Point defects in crystals that contain oxygen: calculated maximum gap near the Fermi level and change in volume per atom

I ran LDA calculations in SIESTA for 14 point defects in crystals that contain oxygen and collected their maximum gap near the Fermi level and change in volume per atom in the table below.

\begin{tabular}{lrrrr}
\hline
crystal & crystal structure & defect & max. gap near the Fermi level (eV) & change in volume (\%) \\
\hline
Na3ClO & Pm-3m & Br-doped, cell of 40 atoms & 2.2 & 0.617 \\
Ba2ZrSnO6 & P4/mmm & 16.7\% N & 2.3 & 1.771 \\
Mg7ZnO8 & Cmmm & 14.3\% Au & 0.3 & 5.978 \\
MgZnO2 & P3m1 & 11.1\% Al & 1.7 & 0.003 \\
GeSn3O8 & Immm & Ga-doped, cell of 24 atoms & 0.9 & -1.982 \\
SiGeN2O & P2\_1 & 25\% B & 3.7 & -3.428 \\
SiO2 & rutile & 12.5\% N & 4.3 & 1.790 \\
Ta2O5 & C2/c & 5\% N & 2.3 & 0.739 \\
NaRhO2 & R-3m & 25\% Ca & 1.1 & 1.905 \\
NaCaBO3 & C2/c & 16.7\% Cl & 2.0 & 24.991 \\
SnO2 & P4\_2/mnm & Zr-doped, cell of 24 atoms & 1.1 & 0.531 \\
BaSrZr2O6 & Imm2 & 16.7\% F & 3.6 & 2.102 \\
SrBi2O4 & C2/m & Cd-doped, cell of 28 atoms & 1.6 & -1.959 \\
ZnO & wurtzite & 25\% N & 0.4 & -0.315 \\
\hline
\end{tabular}

No crystal in the table exceeds SiO2 with 12.5% N in maximum gap near the Fermi level (4.3 eV), and none falls below Mg7ZnO8 with 14.3% Au (0.3 eV). Comparing change in volume per atom with maximum gap near the Fermi level across these crystals gives no recognisable trend. I split the table into the 3 crystals that contain zinc and the remainder. The mean maximum gap near the Fermi level is 0.8 eV in the first group and 2.3 eV in the second.